Below are 9 crystals of space group P-3m1 with their band gaps. The values come from PBEsol calculations run in Elk. The crystal structures were relaxed beforehand with PBE+D3(BJ). The mean atomic mass is not a calculated result. It follows from the chemical formula.

| crystal | band gap (eV) | mean atomic mass (u) |
|---|---|---|
| Ga2SeS2 | 0.000 | 56.5 |
| MoSeS | 0.508 | 69.0 |
| VSnSe4 | 0.000 | 80.9 |
| La2SeS2 | 1.689 | 84.2 |
| Ga2TeSe | 0.304 | 86.5 |
| WSeS | 0.667 | 98.3 |
| WMoSe4 | 0.734 | 99.3 |
| MoTeSe | 0.297 | 100.8 |
| TaSnSe4 | 0.000 | 102.6 |

The band gap does not follow the mean atomic mass in any consistent way here.